Screening of antimony vacancies: maximum shift of a host atom and outward shift of the neighbours

For each of 8 antimony vacancies, the maximum shift of a host atom and outward shift of the neighbours given in the table were obtained from r2SCAN calculations carried out with VASP.

```
crystal     crystal structure                                                defect  max. shift of a host atom (Å)  mean outward shift of neighbours (Å)
SrCuSb               P6_3/mmc                          Sb vacancy, cell of 23 atoms                            0.1                                  0.06
SbAs                      R3m                          Sb vacancy, cell of 31 atoms                            0.1                                 -0.01
NaSbO2                   C2/c                          Sb vacancy, cell of 31 atoms                            1.2                                  0.58
BiSbSe3                     –                   Sb vacancy, sheet, cell of 34 atoms                            0.2                                  0.04
AlGaIn2Sb4              P-4m2  Sb vacancy (next to 2 Ga and 2 In), cell of 31 atoms                            0.7                                 -0.14
RuSb2                    Pnnm                          Sb vacancy, cell of 23 atoms                            0.3                                  0.08
Al3Ga2Sb5                 R3m            Sb vacancy (site 2 of 5), cell of 29 atoms                            0.8                                 -0.31
BiSb7                     R3m            Sb vacancy (site 2 of 3), cell of 31 atoms                            0.2                                 -0.02
```

No consistent tendency in the maximum shift of a host atom can be read from the outward shift of the neighbours for this set of crystals.